We calculated densities for 6 crystals of space group P4_2/mnm that contain oxygen. The method was PET-OMAD-S+D3(BJ) and the program was UPET. The results are collected in the table below. Unlike the other columns, the mean atomic mass was not computed. It is simply read off from the formula.

```
crystal,mean atomic mass (u),density (g/cm³)
BeO,13,2.96
TiO2,27,4.35
GeO2,35,6.23
NbCl3O,43,3.33
SnO2,50,6.94
CaTa2O6,55,7.47
```

- CaTa2O6 has the highest density in the table, 7.47 g/cm³. At the other end, BeO has the lowest density, 2.96 g/cm³.
- Sorting the rows by mean atomic mass reveals a pattern. Crystals whose mean atomic mass is higher tend to have a density that is higher, though not in every case.
- The tendency does not hold everywhere. Take NbCl3O and TiO2. The mean atomic mass of NbCl3O is 43 u and that of TiO2 is 27 u, so NbCl3O has the higher mean atomic mass. Even so, the density of NbCl3O is lower than that of TiO2, 3.33 g/cm³ compared with 4.35 g/cm³.
- Why is NbCl3O less dense than TiO2 when its atoms are heavier? Its atoms take up more room, with 21.4 Å³ against 10.2 Å³. Density equals mean atomic mass divided by volume per atom, and here the volume wins.